Below are the minimum direct gap, formation energy, lattice parameter c and mean nearest-neighbour distance of 7 crystals of space group R-3m that contain nitrogen. The values are results of WC calculations carried out with GPAW.

```
crystal,minimum direct gap (eV),formation energy (eV/atom),c (Å),mean nearest-neighbour distance (Å)
NaN3,4.5,-0.13,15.2398,1.5099
InAlN2,2.3,-0.45,15.2740,2.1415
GaAlN2,2.7,-0.73,14.4064,2.0621
YInN2,1.9,-0.86,15.9497,2.3719
YGaN2,1.9,-0.92,15.2425,2.2519
YAlN2,2.1,-1.39,15.3129,2.2018
ScAlN2,2.5,-1.64,14.6896,2.1121
```

YInN2 has the largest lattice parameter c (15.9497 Å) and GaAlN2 the smallest (14.4064 Å). Crystals with a larger mean nearest-neighbour distance mostly also have a larger lattice parameter c. The trend is broken by GaAlN2 and NaN3. With 2.0621 Å, GaAlN2 has a larger mean nearest-neighbour distance than NaN3 with 1.5099 Å, but the lattice parameter c of GaAlN2 (14.4064 Å) is smaller than that of NaN3 (15.2398 Å). Separating the 3 crystals that contain yttrium from the others gives mean lattice parameters c of 15.5017 Å and 14.9024 Å, respectively. For YAlN2 15.3129 Å, YGaN2 15.2425 Å, YInN2 15.9497 Å, where only one element changes down its group, the lattice parameter c rises at some steps and falls at others.